**Density of states near the Fermi level and maximum atomic spin moment of crystals that contain nickel**

The table below collects the density of states near the Fermi level and maximum atomic spin moment for 7 crystals that contain nickel, computed with PBEsol in VASP.

| crystal | DOS within 0.2 eV of the Fermi level (states/eV per atom) | max. spin moment of an atom (μB) |
|---|---|---|
| Ni3Cu (Cmmm) | 1.337 | 0.48 |
| Ni3Pd (P4/mmm) | 1.590 | 0.69 |
| Co2NiRu3 (Cmmm) | 1.245 | 0.82 |
| Co2Ni (I4/mmm) | 1.114 | 1.59 |
| Co2NiPd (R-3m) | 1.211 | 1.70 |
| Co2NiPt (C2/m) | 1.060 | 1.75 |
| LaGdNi4 (F-43m) | 0.491 | 6.78 |

On the whole, density of states near the Fermi level and maximum atomic spin moment pull in opposite directions, in the sense that crystals whose density of states near the Fermi level is higher mostly have a smaller maximum atomic spin moment. One exception is Ni3Pd against Ni3Cu: Ni3Pd has the higher density of states near the Fermi level (1.590 states/eV per atom against 1.337 states/eV per atom), yet its maximum atomic spin moment is larger, 0.69 μB against 0.48 μB. Nothing in the table has a maximum atomic spin moment above that of LaGdNi4, 6.78 μB, or below that of Ni3Cu, 0.48 μB.